This table gives calculated values of the maximum gap near the Fermi level and maximum atomic spin moment for 10 point defects in crystals that contain aluminium. All calculations were carried out with RPBE in VASP. The crystal structures had been relaxed with PBEsol before these calculations were carried out.

```
crystal    crystal structure                                      defect  max. gap near the Fermi level (eV)  max. spin moment of an atom (μB)
Na3AlP2                 Ibam                  Si-doped, cell of 24 atoms                                 1.0                               0.2
Al3NO3                  R-3m            N interstitial, cell of 29 atoms                                 1.1                               0.5
ScAlO3                    R3                  Mn-doped, cell of 40 atoms                                 1.3                               3.6
Al2SeS                     –                             12.5% Cd, sheet                                 1.5                               0.1
AlB3N4                  Amm2   N vacancy (next to 4 B), cell of 47 atoms                                 1.9                               0.2
YScAl4N6                  Cm  Al vacancy (site 2 of 2), cell of 35 atoms                                 2.1                               0.5
AlGaO3                    Cm  Ga vacancy (6-fold site), cell of 29 atoms                                 3.4                               0.4
Al3InO6                   R3  Al vacancy (site 2 of 3), cell of 39 atoms                                 3.8                               0.3
NaAlSi2O6               C2/c                Si vacancy, cell of 39 atoms                                 4.2                               1.0
LiAlO2                  R-3m                Al vacancy, cell of 63 atoms                                 6.3                               0.3
```

For this set of crystals, the maximum atomic spin moment neither rises nor falls consistently with the maximum gap near the Fermi level. The 6 crystals that contain oxygen have a mean maximum gap near the Fermi level of 3.4 eV, compared with 1.6 eV for the others. Of the crystals in the table, the Al vacancy in LiAlO2 has the largest maximum gap near the Fermi level (6.3 eV) and Si-doped Na3AlP2 the smallest maximum gap near the Fermi level (1.0 eV).